### A table of crystals of four elements with their volume per atom and density

For 8 crystals of four elements, the volume per atom and density given below were calculated with PBE using VASP.

```
crystal,structure,volume per atom (Å³),density (g/cm³)
Co3NiSi3Ge,R3,11.4,7.147
Hf12CoAgBi4,P-62m,22.1,13.132
Hf2AlAsTe2,P-4m2,23.4,8.460
Al3GaIn4Se12,R3,23.9,5.413
Zn2Pb3SeS4,R3m,25.9,6.159
Mg3HgGe2Se8,C2,27.3,4.571
CdSnTeSe,C2,28.7,6.329
Rb3KSe2Br12,P-4m2,35.1,3.708
```

Comparing any two crystals, the one with the higher density usually has the smaller volume per atom. For CdSnTeSe and Al3GaIn4Se12, the density is 6.329 g/cm³ and 5.413 g/cm³, and the volume per atom is 28.7 Å³ and 23.9 Å³. Here the crystal with the higher density has the larger volume per atom, against the tendency. Why is CdSnTeSe denser than Al3GaIn4Se12 when its atoms occupy more space? The mean atomic mass of CdSnTeSe, 109 u, is higher than the 78 u of Al3GaIn4Se12, and since density is mass over volume per atom, this difference decides the comparison.